The values in the table below are the mean nearest-neighbour distance and longitudinal speed of sound of 18 crystals that contain cadmium, calculated with PET-OMAD-S using UPET 0.3.1.

| crystal | mean nearest-neighbour distance (Å) | longitudinal speed of sound (km/s) |
|---|---|---|
| ZnCdC2O6 (R-3) | 1.473 | 5.981 |
| CdHgW2O8 (P2) | 1.910 | 4.208 |
| CdHgP4 (F222) | 2.333 | 3.839 |
| BeCd2TeSe2 (P3m1) | 2.457 | 3.775 |
| CdCu2SnTeSe3 (Amm2) | 2.471 | 3.701 |
| GaCd2AgSe4 (I-42m) | 2.500 | 3.660 |
| CdCu2SnSe4 (Ama2) | 2.429 | 3.604 |
| Cd3TeSeS (Imm2) | 2.621 | 3.542 |
| K4CdP2 (R-3m) | 2.892 | 3.460 |
| Cd5TeSe4 (Imm2) | 2.649 | 3.446 |
| Mg2Cd2P2BrCl (C2) | 2.455 | 3.404 |
| ZnCd4Te3Se2 (Imm2) | 2.677 | 3.395 |
| MgCdHgSe3 (P3m1) | 2.607 | 3.375 |
| CdPbSe2 (Cm) | 2.872 | 3.337 |
| CdSnSe2 (R3m) | 2.687 | 3.163 |
| CdPb4Te2Se3 (Cm) | 3.039 | 3.106 |
| Mg2ZnCdHg2Te6 (Pmm2) | 2.762 | 3.098 |
| CdHgTeSe (P3m1) | 2.694 | 3.003 |

No crystal in the table has a mean nearest-neighbour distance above that of CdPb4Te2Se3, which is 3.039 Å, or below that of ZnCdC2O6, which is 1.473 Å. The mean nearest-neighbour distance tends to move opposite to the longitudinal speed of sound, in the sense that crystals whose longitudinal speed of sound is higher mostly have a smaller mean nearest-neighbour distance. Not every pair fits, though. K4CdP2 has a longitudinal speed of sound of 3.460 km/s and MgCdHgSe3 one of 3.375 km/s, so K4CdP2 is the one with the higher longitudinal speed of sound, and still its mean nearest-neighbour distance of 2.892 Å is larger than the 2.607 Å of MgCdHgSe3.